Listed are 8 crystals of space group Pmn2_1 and their densities of states near the Fermi level. The calculations used PBEsol and were carried out in VASP 6.6.1. The structures were relaxed with a different method, PBE, before these calculations. The mean atomic mass is not a calculated result. It follows from the chemical formula.

```
crystal   DOS within 0.2 eV of the Fermi level (states/eV per atom)  mean atomic mass (u)
NiPdSiGe                                                       0.32                    66
CoCuSi2                                                        0.40                    45
ZrNiGe2                                                        0.43                    74
CoCuGe2                                                        0.46                    67
CoCuSn2                                                        0.51                    90
CoAgGe2                                                        0.52                    78
CoAgSn2                                                        0.58                   101
TiCu2Mo                                                        1.13                    68
```

There is a broad trend in the table. A higher density of states near the Fermi level tends to go with a higher mean atomic mass, though not in every case. TiCu2Mo and CoCuSn2 go against this. Although TiCu2Mo has the higher density of states near the Fermi level of the two (1.13 states/eV per atom and 0.51 states/eV per atom), its mean atomic mass of 68 u is lower than the 90 u of CoCuSn2.